For 10 sheets that contain selenium, the table gives the layer spacing and minimum direct gap as calculated in VASP at the PBE+D3(BJ) level.

| crystal | form | layer spacing (Å) | minimum direct gap (eV) |
|---|---|---|---|
| ScSbTe2Se | turned 180°, Se over a deeper Te | 9.96 | 0.5 |
| Sb2TeSe2 | 3 layers | 9.59 | 0.3 |
| BiSbSe3 | 3 layers | 9.46 | 0.3 |
| ZnSnSe2 | parallel, Se over a hollow | 7.89 | 0.8 |
| MoSe2 | turned 180°, Se over Se | 6.98 | 1.6 |
| SnSeS | turned 180°, S over Se | 6.78 | 1.0 |
| MoSeS | 5 layers | 6.24 | 1.6 |
| ZrSeS | turned 180°, S over Zr | 6.00 | 1.1 |
| TeSeO6 | 2 layers | 4.85 | 2.4 |
| Pt4SeS7 | 2 layers | 4.84 | 1.1 |

There is a tendency for the layer spacing to be smaller when the minimum direct gap is larger. MoSe2 and ZrSeS go against this tendency. MoSe2 has the larger minimum direct gap (1.6 eV against 1.1 eV), yet its layer spacing is larger: 6.98 Å against 6.00 Å. The 3 crystals that contain antimony have a mean minimum direct gap of 0.4 eV, the others a mean of 1.4 eV.